**Crystals that contain oxygen, calculated effective electron mass, band gap and effective hole mass**

Calculated values (mBJ, VASP 6.6.1) of the effective electron mass, band gap and effective hole mass are listed for 14 crystals that contain oxygen. Structural relaxation was done separately, with PBEsol. The mean atomic mass follows directly from the formula and was not calculated.

```
crystal     structure  mean atomic mass (u)  electron mass (mₑ)  band gap (eV)  hole mass (mₑ)
SiO2         P4_32_12                 20.03               0.625          8.704           2.342
NaSn2BiO6          R3                 56.54               0.764          2.899           2.045
HfSnPb2O6      P4/mmm                 80.76               0.352          3.681           0.629
GeTeO4           Cmmm                 44.04               0.833          1.202           0.648
Si3SnO8          Imm2                 27.58               0.410          4.850           1.614
Si2N2O         Cmc2_1                 20.04               0.480          6.778           2.774
AlInO3           R-3c                 37.96               0.359          3.874           4.149
Mg3HfSn2O9     P4/mmm                 42.19               0.363          2.971           1.808
BeSnO2          I-42d                 39.93               0.535          1.161           0.614
Mg2SiGeO6          R3                 24.53               0.490          6.646           2.622
In2Cd3SnO8         Cm                 58.11               0.285          1.782           4.934
RhAgO2           R-3m                 60.69               0.791          1.045           2.084
Ba2ScNbO6        Amm2                 50.85               1.352          2.112           1.957
LuScO3            R3m                 53.58               0.996          4.565           1.125
```

Crystals with a higher mean atomic mass mostly have a smaller band gap. This does not hold for HfSnPb2O6 and BeSnO2. The mean atomic mass of HfSnPb2O6, 80.76 u, exceeds the 39.93 u of BeSnO2, but the band gap of HfSnPb2O6 is larger: 3.681 eV against 1.161 eV. SiO2 has the largest band gap in the table, 8.704 eV, and RhAgO2 the smallest, 1.045 eV. Of the crystals, 4 contain silicon. Their mean band gap is 6.745 eV, against 2.529 eV for the others.